**Results for crystals of four elements: elastic constant C11 and formation energy**

This section reports elastic constant C11 and formation energy of 13 crystals of four elements, computed with SevenNet-0+D3(BJ) in SevenNet 0.13.0.

```
crystal      structure  C11 (GPa)  formation energy (eV/atom)
KLaZr2O6        P4/mmm     292.58                       -3.24
ZrHfGe2O8        I-4m2     354.45                       -2.64
KLiNb2O6            R3     135.41                       -2.48
ScTaGe2O8        I-4m2     351.23                       -2.42
YGa2InO6         P-3m1     232.69                       -2.31
LaBiI2O2          P4mm      86.14                       -2.12
MgZnGa4O8        F-43m     221.00                       -2.06
K2CaH2Br2       P4/mmm      41.21                       -1.29
Zn2Cd2SeS3         R3m      89.76                       -0.70
Zn4TeSeS2         P3m1      92.99                       -0.65
Ga4TeSe2S         P3m1      63.80                       -0.52
Ga2Tl2TeSe3       P3m1      52.00                       -0.27
ZnGa2SiAs4       I-42m      84.43                       -0.23
```

The formation energy and the elastic constant C11 broadly move in opposite directions: a higher formation energy usually comes with a lower elastic constant C11. The tendency does not hold for ZnGa2SiAs4 compared with K2CaH2Br2. With a higher formation energy (-0.23 eV/atom, against -1.29 eV/atom for K2CaH2Br2), ZnGa2SiAs4 has a higher elastic constant C11, 84.43 GPa against 41.21 GPa. Splitting the table by whether the crystals contain oxygen gives mean formation energies of -2.47 eV/atom for those 7 crystals and -0.61 eV/atom for the others.